Calculated values of density, mean nearest-neighbour distance and formation energy for crystals that contain nickel

This table collects calculated values of density, mean nearest-neighbour distance and formation energy for 15 crystals that contain nickel. The calculations used AM05 as implemented in VASP 6.6.1. The formula alone fixes the mean atomic mass listed in the table.

```
crystal              density (g/cm³)  mean atomic mass (u)  mean nearest-neighbour distance (Å)  formation energy (eV/atom)
CoNiC2 (P4/mmm)                7.765                    35                                 2.13                      1.2151
Ni2Si (P-62m)                  7.580                    48                                 2.32                     −0.6597
NiRuSi4 (R-3m)                 5.455                    45                                 2.35                     −0.4371
V12FeCoNi2 (Fm-3)              7.201                    53                                 2.36                     −0.1924
NiCu (WC type)                 9.431                    61                                 2.46                      0.0225
Al3CoNiCu (Amm2)               6.085                    44                                 2.47                     −0.5130
NiPdGe (P-62m)                 9.977                    79                                 2.48                     −0.4006
TaAl2CoNi2 (Amm2)              9.098                    69                                 2.49                     −0.4378
In2Ni3Cu (P-6m2)               9.488                    78                                 2.50                     −0.0304
Ni3CuSn2 (P-6m2)               9.623                    80                                 2.51                     −0.1342
Al6Ni2PtRh3 (P4mm)             8.424                    65                                 2.54                     −0.9100
Ni2CuSb (Heusler)              9.821                    76                                 2.55                     −0.1565
MnFe2NiPt2 (P4/mmm)           13.292                   103                                 2.57                     −0.1144
ZrNi3 (Cu3Au type)             8.811                    67                                 2.61                     −0.4470
NiAuSn (I4/mmm)               12.267                   125                                 2.66                     −0.1598
```

Where the mean nearest-neighbour distance is larger, the mean atomic mass is usually higher too. Compare Al6Ni2PtRh3 with NiPdGe. The mean nearest-neighbour distance is 2.54 Å for Al6Ni2PtRh3 and 2.48 Å for NiPdGe. The mean atomic mass, however, is 65 u for Al6Ni2PtRh3 and 79 u for NiPdGe, so it is lower for Al6Ni2PtRh3. The comparison of ZrNi3 and Ni3CuSn2 likewise runs against the tendency. ZrNi3 has a mean nearest-neighbour distance of 2.61 Å, which is larger than the 2.51 Å of Ni3CuSn2. Its mean atomic mass of 67 u is nevertheless lower than the 80 u of Ni3CuSn2.